### Calculated band gaps for crystals of space group I-42d

The numbers below are calculated, not measured: band gaps for 9 crystals of space group I-42d, obtained with PBEsol in FLEUR MaX-R8.1. The crystal structures were relaxed beforehand with HSE06, not with the method used for these values. Keep in mind that the mean atomic mass comes from the formula, not from the calculations.

```
crystal	band gap (eV)	mean atomic mass (u)
ScCuS2	1.132	43.2
AlAgTe2	1.082	97.5
LiBS2	2.302	20.5
AlAuS2	0.739	72.0
AlCuSe2	0.894	62.1
GeS2	2.613	45.6
GaAgTe2	0.245	108.2
MgSiAs2	1.121	50.6
AlCuS2	1.665	38.7
```

In this set, GeS2 has the largest band gap, 2.613 eV, and GaAgTe2 the smallest, 0.245 eV. As a rough rule, crystals with a higher mean atomic mass here tend to have a smaller band gap, though not in every case. For GeS2 and AlCuS2, the mean atomic mass is 45.6 u and 38.7 u, and the band gap is 2.613 eV and 1.665 eV. Here the crystal with the higher mean atomic mass has the larger band gap, against the tendency. Averaged over the 5 crystals that contain sulfur, the band gap comes to 1.690 eV, compared with 0.836 eV for the remaining ones.